Calculations with PBEsol in VASP 6.6.1 yield the band gap and ionisation energy of 8 films that contain aluminium, which the table collects. The geometries come from an earlier relaxation with PBE.

```
crystal          crystal structure    film  band gap (eV)  ionisation energy (eV)
AlGa2SbAs2(100)               Imm2   8.4 Å           0.68                     4.8
AlInAsP(11-20)                 R3m  12.4 Å           1.02                     5.1
AlCuS2(110)                  I-42d   5.7 Å           1.11                     5.7
YAl2InN4(11-20)               P3m1   8.5 Å           1.30                     4.4
ScAlN2(110)                 P4/mmm   8.7 Å           1.30                     3.7
Al5SbAs3P(010)                Imm2   4.1 Å           1.34                     5.1
AlP(110)               zinc blende   7.8 Å           1.35                     5.8
Al4C3(11-20)                  R-3m   6.7 Å           1.42                     4.8
```

The highest ionisation energy in the table belongs to AlP(110), the lowest ionisation energy to ScAlN2(110). Knowing the band gap of a crystal here says little about its ionisation energy. Averaged over the 3 crystals that contain phosphorus, the ionisation energy is 5.3 eV. Over the remaining crystals it is 4.7 eV.